Mean nearest-neighbour distance and surface energy of films with (11-20) faces that contain nitrogen

For 16 films with (11-20) faces that contain nitrogen, we calculated the mean nearest-neighbour distance and surface energy. The calculations used PET-MAD-S 1.6 and were carried out in UPET.

```
crystal	crystal structure	film	mean nearest-neighbour distance (Å)	surface energy (J/m²)
TaN(11-20)	WC type	5.9 Å	2.1056	3.29
NbMoN2(11-20)	P-6m2	5.9 Å	2.0708	1.87
ZrTi3N4(11-20)	R-3m	7.7 Å	2.0483	2.91
AlBN2(11-20)	R3m	8.5 Å	1.5948	1.28
WMoN2(11-20)	P3m1	5.8 Å	1.9380	1.36
NbVN2(11-20)	P-6m2	8.6 Å	2.0392	3.20
Sc2InN3(11-20)	P3m1	3.4 Å	2.0016	1.47
Ru2N(11-20)	R-3m	5.5 Å	1.8830	1.32
NbWCN(11-20)	P3m1	8.8 Å	2.1198	3.29
ScAlN2(11-20)	P-6m2	5.2 Å	1.9635	1.60
ZrNbN2(11-20)	P-6m2	9.1 Å	2.1595	2.68
Al5P3N2(11-20)	R3m	3.6 Å	2.0482	0.38
ZnSiN2(11-20)	R3m	6.2 Å	1.7409	1.26
ZnGeN2(11-20)	R3m	6.4 Å	1.8298	1.37
MoN(11-20)	P6_3/mmc	5.7 Å	2.0637	2.34
Sc3AlN4(11-20)	R-3m	7.8 Å	2.0725	3.00
```

The mean nearest-neighbour distance of ZrTi3N4(11-20) is 2.0483 Å, and that of Al5P3N2(11-20) is 2.0482 Å. These are nearly the same. The surface energy, 2.91 J/m² against 0.38 J/m², is clearly not. In most cases, the crystals with the larger mean nearest-neighbour distance also show the higher surface energy. The tendency does not hold for Al5P3N2(11-20) and ZnGeN2(11-20). Of the two, Al5P3N2(11-20) has the larger mean nearest-neighbour distance, at 2.0482 Å compared with 1.8298 Å. But its surface energy of 0.38 J/m² is lower than the 1.37 J/m² of ZnGeN2(11-20).